**Crystals of three elements compared by Fermi velocity and formation energy**

We calculate the Fermi velocity and formation energy of 6 crystals of three elements with r2SCAN+D3(BJ)-ATM, using the unnamed code, and collect the results in the table below. The calculations do not produce the mean atomic mass, which follows from the chemical formula.

| crystal | mean atomic mass (u) | mean Fermi velocity (×10⁵ m/s) | formation energy (eV/atom) |
|---|---|---|---|
| PtTeSe (P3m1) | 133.9 | 4.9 | -0.4321 |
| Nb2SeS (P-6m2) | 74.2 | 4.8 | -0.9334 |
| Nb2AsP (Imm2) | 72.9 | 3.3 | -0.9753 |
| V2SeS (P-6m2) | 53.2 | 3.0 | -0.8455 |
| Ti2SeS (P-6m2) | 51.7 | 2.4 | -1.4741 |
| GaCuO2 (P3m1) | 41.3 | 1.4 | -1.1703 |

With -0.4321 eV/atom, PtTeSe tops the table in formation energy, and Ti2SeS comes last with -1.4741 eV/atom. The formation energy and the Fermi velocity follow a common tendency, with a higher formation energy generally going with a higher Fermi velocity. Compared with Nb2SeS, V2SeS has a higher formation energy (-0.8455 eV/atom against -0.9334 eV/atom) but a lower Fermi velocity (3.0 ×10⁵ m/s against 4.8 ×10⁵ m/s), contrary to the trend.